## Distance to the site's neighbours and maximum gap near the Fermi level across point defects in crystals that contain sulfur

This page collects 11 point defects in crystals that contain sulfur together with their distance to the site's neighbours and maximum gap near the Fermi level, which we calculated with PBEsol using the unnamed code.

\begin{tabular}{lrrrr}
\hline
crystal & crystal structure & defect & mean distance to neighbours (Å) & max. gap near the Fermi level (eV) \\
\hline
SiS2 & I-42d & Sn-doped, cell of 48 atoms & 2.41 & 2.62 \\
CaS & rock salt & 6.25\% Bi & 3.00 & 1.27 \\
In2SeS2 & Cc & 12.5\% Cl & 2.85 & 1.28 \\
In2SeS & – & P-doped, sheet, cell of 36 atoms & 2.49 & 1.07 \\
In5AgSe4S4 & P-42m & Al-doped, cell of 28 atoms & 2.36 & 0.23 \\
Se3S & P3\_121 & As-doped, cell of 36 atoms & 2.48 & 0.59 \\
AlGa2In3Se3S3 & – & Bi-doped, sheet, cell of 36 atoms & 2.88 & 0.53 \\
ZnCu2GeS4 & Pmn2\_1 & 25\% Ga & 2.31 & 0.23 \\
Ga2TeS2 & I4\_1md & Se-doped, cell of 30 atoms & 2.37 & 1.96 \\
MgS & P6\_3mc & Al-doped, cell of 48 atoms & 2.31 & 2.92 \\
ScIn3S6 & R3 & Sb-doped, cell of 30 atoms & 2.88 & 0.32 \\
\hline
\end{tabular}

No clear trend links the maximum gap near the Fermi level to the distance to the site's neighbours in the data shown here.